Crystals that contain selenium: density, band gap and volume per atom

The table holds 10 crystals that contain selenium. It lists their density, band gap and volume per atom. VASP was used to compute these with PBEsol.

| crystal | structure | density (g/cm³) | band gap (eV) | volume per atom (Å³) |
|---|---|---|---|---|
| NaAl2AgSe4 | I-4 | 4.138 | 1.6 | 25.12 |
| MgZn5Se3S3 | Pm | 4.441 | 1.5 | 21.32 |
| LaScSe3 | Pnma | 5.615 | 1.2 | 24.89 |
| Al2CdTe2Se2 | Ama2 | 4.790 | 0.6 | 28.70 |
| Cu2Se | R-3m | 5.718 | 0.5 | 19.95 |
| Ge4TeSeS2 | Cm | 5.322 | 0.2 | 21.89 |
| Tl2PbSe3 | C2/m | 8.698 | 0.0 | 27.14 |
| ZrHfVSe6 | P3m1 | 6.604 | 0.0 | 22.19 |
| SiSnSe | P4/nmm | 5.779 | 0.0 | 21.62 |
| Ga2In2Te3Se | Pmm2 | 6.673 | 0.0 | 25.84 |

The density mostly falls as the band gap grows. A few crystals may break this pattern. Compare LaScSe3 with Al2CdTe2Se2. The band gap is larger for LaScSe3, at 1.2 eV against 0.6 eV. The density of LaScSe3, 5.615 g/cm³, is nevertheless higher than that of Al2CdTe2Se2, 4.790 g/cm³. PBEsol usually gives band gaps below the measured values.